Here we look at 8 crystals of the Cu3Au type. Their Fermi velocities were calculated with WC, using Elk, and are given in the table. All crystal structures come from an earlier relaxation with r2SCAN. Unlike the other columns, the mean atomic mass is taken from the formula and not from the calculations.

```
crystal	mean atomic mass (u)	mean Fermi velocity (×10⁵ m/s)
Ti3Au	85	1.83
MgAg3	87	11.97
Pt3Ge	164	3.19
Ni3Ge	62	1.44
Ti3Ag	63	1.60
Pt3Sn	176	3.03
CuAu3	164	8.23
Ti3Cu	52	1.60
```

Crystals with a higher mean atomic mass mostly also have a higher Fermi velocity. This does not hold for Pt3Sn and MgAg3, though: the mean atomic mass of Pt3Sn is higher (176 u compared with 87 u), yet its Fermi velocity is lower than that of MgAg3 (3.03 ×10⁵ m/s compared with 11.97 ×10⁵ m/s). Looking at the Fermi velocity, the two ends are MgAg3 (11.97 ×10⁵ m/s) and Ni3Ge (1.44 ×10⁵ m/s).